Films with (100) faces: electron affinity and ionisation energy

For 10 films with (100) faces, the electron affinity and ionisation energy were calculated with r2SCAN using the unnamed code, and the results are given below. The crystal structures had been relaxed with PBE before these calculations.

```
crystal        crystal structure              film  electron affinity (eV)  ionisation energy (eV)
Sr4As2O(100)              I4/mmm             4.9 Å                   1.802                     2.7
SrTiO3(100)               I4/mcm             5.6 Å                   2.245                     5.7
HfWO4(100)                Pmn2_1             9.1 Å                   2.744                     2.8
MgCoO2(100)               Pmn2_1             8.2 Å                   3.101                     4.0
ZnCd4Te5(100)               Imm2             9.2 Å                   3.720                     5.6
Ge4Sn(100)                  C2/m  12.1 Å, H-capped                   3.986                     4.6
BiSbSe3(100)                Pnma             5.8 Å                   4.433                     5.6
Cu2GeSe3(100)               Imm2            10.1 Å                   5.085                     5.1
Au4N3F3(100)                  C2            13.4 Å                   5.839                     6.0
SnO2(100)               P4_2/nmc             7.2 Å                   6.272                     7.0
```

As a tendency, the electron affinity increases with the ionisation energy, so crystals with a higher ionisation energy mostly show a larger electron affinity. An exception is SrTiO3(100), whose ionisation energy of 5.7 eV is higher than that of Ge4Sn(100) (4.6 eV), while its electron affinity, 2.245 eV, is smaller than that of Ge4Sn(100), 3.986 eV. Among these crystals, the ionisation energy is highest for SnO2(100) (7.0 eV) and lowest for Sr4As2O(100) (2.7 eV). With an ionisation energy of 5.7 eV, SrTiO3(100) is very close to BiSbSe3(100) (5.6 eV), but its electron affinity of 2.245 eV differs clearly from the 4.433 eV of BiSbSe3(100).